### Calculated mean nearest-neighbour distance, band gap and density for crystals of space group Pnnm

10 crystals of space group Pnnm were calculated with PBEsol in GPAW. The table gives their mean nearest-neighbour distance, band gap and density.

| crystal | mean nearest-neighbour distance (Å) | band gap (eV) | density (g/cm³) |
|---|---|---|---|
| Mg3B2O6 | 1.572 | 5.3 | 3.088 |
| LiAuS2 | 2.453 | 0.9 | 5.898 |
| PdCl2 | 2.312 | 0.6 | 3.924 |
| LiAgS2 | 2.438 | 0.4 | 4.135 |
| LiCuS2 | 2.303 | 0.3 | 3.496 |
| Zn2C | 2.008 | 0.0 | 6.479 |
| TaS2 | 2.417 | 0.0 | 7.129 |
| CuSe2 | 2.417 | 0.0 | 6.477 |
| MoSb2 | 2.692 | 0.0 | 8.238 |
| TiMoN2 | 2.132 | 0.0 | 7.426 |

As a rule, the entries with higher densities show smaller band gaps. LiAuS2 and LiCuS2 go against this: LiAuS2 has the higher density (5.898 g/cm³ against 3.496 g/cm³), yet its band gap is larger, 0.9 eV against 0.3 eV. Down one group, with only one element changed, the band gap rises at each step: LiCuS2 0.3 eV, LiAgS2 0.4 eV, LiAuS2 0.9 eV.